# Worked example: phonon-limited resistivity at 300 K and shear modulus of crystals that contain vanadium

Below you will find 9 crystals that contain vanadium, together with their phonon-limited resistivity at 300 K and shear modulus. These numbers were calculated using the unnamed code and PBEsol.

\begin{tabular}{lrr}
\hline
crystal & resistivity from phonons at 300 K (μΩ cm) & shear modulus (GPa) \\
\hline
VMoN2 (P312) & 22.6 & 230.57 \\
Nb3VCN3 (P3m1) & 25.2 & 197.90 \\
TaVC2 (P-3m1) & 30.9 & 181.56 \\
VWSi4 (P4/mmm) & 15.4 & 175.92 \\
VW2Si6 (Fmmm) & 18.3 & 173.55 \\
VWSi3Ge (P4mm) & 18.2 & 163.38 \\
Ta2VCN2 (Pm) & 27.8 & 159.98 \\
Ta2V2CN (P3m1) & 22.1 & 131.19 \\
TaVRuW (F-43m) & 22.6 & 109.31 \\
\hline
\end{tabular}

There is no clear link between the shear modulus and the phonon-limited resistivity at 300 K among these crystals. Of the crystals in the table, VMoN2 has the highest shear modulus, at 230.57 GPa, and TaVRuW has the lowest, at 109.31 GPa. If we pick out the 4 crystals that contain tantalum, their average shear modulus is 145.51 GPa. For the others, it is 188.26 GPa.